I ran HSE06@PBE calculations in GPAW for 11 films that contain tellurium and collected their band gap, electron affinity and ionisation energy in the table below. The geometries come from an earlier relaxation with PBEsol.

```
crystal           crystal structure                    film  band gap (eV)  electron affinity (eV)  ionisation energy (eV)
Zn6Te5Se(100)                    C2                   6.4 Å          2.314                   3.516                   5.830
Ge3Te2S(010)                     Cm                   4.0 Å          1.160                   3.745                   4.904
Zn2TeSe(100)                 Pmn2_1                   4.1 Å          3.623                   2.742                   6.365
Ge4SnTe5(010)                    Cm                   4.2 Å          0.711                   3.757                   4.468
BiSb3Te4Se2(010)                 Cm                   4.2 Å          1.919                   3.283                   5.203
MgZnHgTe3(11-20)               P3m1                   9.0 Å          2.197                   3.555                   5.753
Pb2TeS(010)                    C2/m                   4.4 Å          2.066                   3.077                   5.143
ZrGeTe4(110)                 Cmc2_1                  11.5 Å          1.107                   3.856                   4.963
Ge3Sn2Te3S2(010)                 Cm                   4.1 Å          1.407                   3.563                   4.971
ZnTe(10-10)                       –  7 Å, Te at the surface          2.613                   3.040                   5.653
SnPb2TeSe2(010)                Imm2                   6.2 Å          1.228                   3.094                   4.322
```

No crystal in the table exceeds ZrGeTe4(110) in electron affinity (3.856 eV), and none falls below Zn2TeSe(100) (2.742 eV). Sorting the table by electron affinity puts most crystals in roughly the reverse order by band gap, so a larger electron affinity usually means a smaller band gap. Not every crystal fits. Compared with SnPb2TeSe2(010), MgZnHgTe3(11-20) has a larger electron affinity (3.555 eV versus 3.094 eV) but a larger band gap (2.197 eV versus 1.228 eV). Zn6Te5Se(100) and Pb2TeS(010) do not follow the tendency either. With 3.516 eV against 3.077 eV, Zn6Te5Se(100) has the larger electron affinity, but its band gap is larger, at 2.314 eV compared with 2.066 eV for Pb2TeS(010).